Calculated Fermi velocity and density of crystals of space group P3m1

This table covers 12 crystals of space group P3m1. The Fermi velocity and density shown for each were computed with PBEsol, and the runs were done in VASP.

| crystal | mean Fermi velocity (×10⁵ m/s) | density (g/cm³) |
|---|---|---|
| AlBSbAs | 5.4 | 4.8 |
| AgHgI2 | 2.1 | 6.2 |
| Cd2AsI | 4.4 | 6.3 |
| TiSnSe | 4.1 | 6.7 |
| VFeC | 2.2 | 6.7 |
| Ni2TeO | 3.2 | 7.3 |
| MnCoNi | 2.6 | 9.4 |
| CuAgSnBi | 8.6 | 9.5 |
| InAu | 9.0 | 11.6 |
| ZrWN | 6.3 | 11.7 |
| TaCo2Cu | 2.8 | 11.8 |
| CoNiPt2 | 3.2 | 16.1 |

The Fermi velocity is highest for InAu, with 9.0 ×10⁵ m/s, and lowest for AgHgI2, with 2.1 ×10⁵ m/s. In this table there is no clear relation between the density and the Fermi velocity. A similar density does not mean a similar Fermi velocity. For InAu and TaCo2Cu the density is 11.6 g/cm³ and 11.8 g/cm³, but the Fermi velocity is 9.0 ×10⁵ m/s and 2.8 ×10⁵ m/s. Crystals that contain cobalt, 3 in this table, average 2.9 ×10⁵ m/s in Fermi velocity, while the others average 5.0 ×10⁵ m/s.